## Crystals with the bcc structure, computed elastic constant C44, volume per atom, elastic constant C12 and elastic constant C11

Calculated elastic constant C44, volume per atom, elastic constant C12 and elastic constant C11 for 7 crystals with the bcc structure follow. Method: optB86b-vdW, program: VASP.

| crystal | C44 (GPa) | volume per atom (Å³) | C12 (GPa) | C11 (GPa) |
|---|---|---|---|---|
| Na | 6.1 | 36.49 | 7.18 | 9 |
| In | 10.4 | 26.80 | 38.61 | 38 |
| Ag | 63.0 | 17.24 | 107.80 | 98 |
| Ti | 38.3 | 16.73 | 119.28 | 100 |
| Au | 64.9 | 17.50 | 161.44 | 153 |
| Ta | 78.7 | 17.93 | 167.84 | 280 |
| W | 141.9 | 15.82 | 211.44 | 544 |

Volume per atom and elastic constant C11 tend to move in opposite directions: where volume per atom is larger, elastic constant C11 is usually lower. Ta and Ag go against this tendency. Ta has the larger volume per atom (17.93 Å³ against 17.24 Å³), yet its elastic constant C11 is higher: 280 GPa against 98 GPa. Volume per atom ranges from 15.82 Å³ for W to 36.49 Å³ for Na.